Calculated formation energy and mean nearest-neighbour distance for crystals of space group Pm

The table gives calculated formation energy and mean nearest-neighbour distance for 9 crystals of space group Pm. The calculations were done in VASP 6.6.1 at the r2SCAN level.

```
crystal      formation energy (eV/atom)  mean nearest-neighbour distance (Å)
Al5InSb6                        -0.2479                                 2.68
Ga4Sb2AsP                       -0.2929                                 2.46
CoNi2PtGe4                      -0.3027                                 2.35
Al5GaSb4As2                     -0.3482                                 2.54
In2AsP                          -0.3760                                 2.58
GaInAsP                         -0.4026                                 2.45
TaNi6Ir2Si3                     -0.4566                                 2.35
YScAlN3                         -1.6968                                 2.14
Y7InO12                         -3.5843                                 2.23
```

Al5InSb6 comes out with the highest formation energy in the table, -0.2479 eV/atom, while Y7InO12 has the lowest, -3.5843 eV/atom. In general, the formation energy and the mean nearest-neighbour distance go up together, although not in every case. Ga4Sb2AsP and In2AsP depart from this pattern. The formation energy is higher for Ga4Sb2AsP (-0.2929 eV/atom) than for In2AsP (-0.3760 eV/atom), yet the mean nearest-neighbour distance of Ga4Sb2AsP, at 2.46 Å, is smaller than the 2.58 Å found for In2AsP.